# Crystals that contain aluminium: elastic constant C33 and longitudinal speed of sound

Below are PET-OMat-S results for 10 crystals that contain aluminium. The calculations were run in UPET and give the elastic constant C33 and longitudinal speed of sound of each crystal.

```
crystal,C33 (GPa),longitudinal speed of sound (km/s)
GaAlN2 (P-4m2),270.94,8.494
Al3CdNi12 (P4/mmm),223.94,5.803
AlInCdO4 (R3m),264.73,5.841
Al2SbAs (P3m1),116.74,5.060
TiAlInCu (P4mm),147.38,5.139
RbAl6Au4 (P-6m2),113.79,3.926
AlBP2 (P3m1),314.82,8.850
Al3SbAs2 (P3m1),122.77,5.239
SmTi2AlN (P4/mmm),239.73,5.952
Al2NiCu (P-6m2),277.99,6.160
```

Of all crystals listed, AlBP2 has the highest elastic constant C33 (314.82 GPa). RbAl6Au4 has the lowest elastic constant C33 (113.79 GPa). In this table, elastic constant C33 and longitudinal speed of sound mostly rise together. A few crystals may depart from this. An example against the trend is AlInCdO4. Its elastic constant C33 of 264.73 GPa exceeds the 239.73 GPa of SmTi2AlN. Its longitudinal speed of sound of 5.841 km/s is nonetheless lower than that of SmTi2AlN, which is 5.952 km/s.